### Crystals that contain silicon and their mean nearest-neighbour distance, density and formation energy

Here we collect the mean nearest-neighbour distance, density and formation energy of 14 crystals that contain silicon. The values come from calculations with MACE-MPA-0, run in MACE. The mean atomic mass comes from the chemical formula, not from the calculations.

\begin{tabular}{lrrrrr}
\hline
crystal & structure & mean atomic mass (u) & mean nearest-neighbour distance (Å) & density (g/cm³) & formation energy (eV/atom) \\
\hline
Co3RuSi8 & C2/m & 42 & 2.329 & 5.16 & -0.4213 \\
Hf3Si3N8 & Imm2 & 52 & 1.812 & 7.36 & -1.1181 \\
SiPbO4 & I4\_1md & 50 & 1.826 & 7.22 & -1.6963 \\
Si3Sn2Pb3 & P3m1 & 118 & 2.672 & 6.25 & 0.3259 \\
ZrTi2TaSi4 & Pm & 60 & 2.504 & 6.36 & -0.7179 \\
Ti2V2Si3Ge & Pm & 44 & 2.450 & 5.18 & -0.5496 \\
CoPdSi2 & P2\_1 & 55 & 2.378 & 7.45 & -0.4474 \\
Si3GeSn & R3m & 55 & 2.430 & 3.85 & 0.1068 \\
ZrHfSi4Sn2O16 & P-4m2 & 36 & 1.725 & 5.46 & -2.7648 \\
Mo10Si3Ge3 & Fmm2 & 79 & 2.525 & 8.98 & -0.2849 \\
Ga2SiO5 & Pnma & 31 & 1.722 & 4.39 & -2.3465 \\
TiNbSi4 & Amm2 & 42 & 2.512 & 4.80 & -0.5159 \\
Co3PdSi8 & Cmmm & 42 & 2.327 & 5.15 & -0.4094 \\
ZrVSi4 & P2 & 42 & 2.530 & 4.85 & -0.4338 \\
\hline
\end{tabular}

In most cases, a higher formation energy comes with a larger mean nearest-neighbour distance. An exception is Co3PdSi8. Its formation energy of -0.4094 eV/atom is higher than the -0.7179 eV/atom of ZrTi2TaSi4. Its mean nearest-neighbour distance of 2.327 Å is smaller than the 2.504 Å of ZrTi2TaSi4. Si3Sn2Pb3 has the largest mean nearest-neighbour distance in the table, 2.672 Å. Ga2SiO5 has the smallest, 1.722 Å.